For 7 films that contain magnesium, I calculated electron affinity, ionisation energy and minimum direct gap with PBE+D3 in SIESTA, and the table collects them. For the structures themselves, a prior relaxation with PBEsol was used.

| crystal | crystal structure | film | electron affinity (eV) | ionisation energy (eV) | minimum direct gap (eV) |
|---|---|---|---|---|---|
| Mg2SiSnN4(100) | I-4 | 11.8 Å | 4.8 | 5.02 | 0.237 |
| MgHg4S5(100) | I-4m2 | 6.2 Å | 3.9 | 5.24 | 1.293 |
| MgZn3HgS5(11-20) | R3m | 7.8 Å | 3.7 | 5.94 | 2.270 |
| Mg4CdO5(010) | Immm | 6.5 Å | 2.5 | 4.79 | 2.339 |
| MgSiN2(100) | Pna2_1 | 13.2 Å | 2.3 | 4.59 | 2.406 |
| MgSiO3(001) | C2/c | 4.9 Å | 2.2 | 5.62 | 3.430 |
| MgO(001) | rock salt | 12.6 Å | 1.0 | 5.07 | 4.050 |

Ordering by electron affinity gives exactly the reverse of the order by minimum direct gap. The largest minimum direct gap in the table belongs to MgO(001) at 4.050 eV, and the smallest to Mg2SiSnN4(100) at 0.237 eV.